The table lists the band gap and Poisson's ratio of 8 crystals of four elements, calculated with PBEsol in the unnamed plane-wave code.

```
crystal      structure  band gap (eV)  Poisson's ratio
ScGa2InO6        P-3m1            2.1             0.31
LuV4AgO12          P-1            1.5             0.23
Mg2SiGeP4          I-4            1.3             0.31
Mg2Si2As3P          C2            1.1             0.31
Al2GaIn2N5         R3m            0.7             0.30
Sc4Pd3PtSb4      P-43m            0.2             0.30
K2ZrRuO6         Fm-3m            0.0             0.25
In2Ag2TeSe3       Fmm2            0.0             0.37
```

In this table, Poisson's ratio and band gap show no clear relation.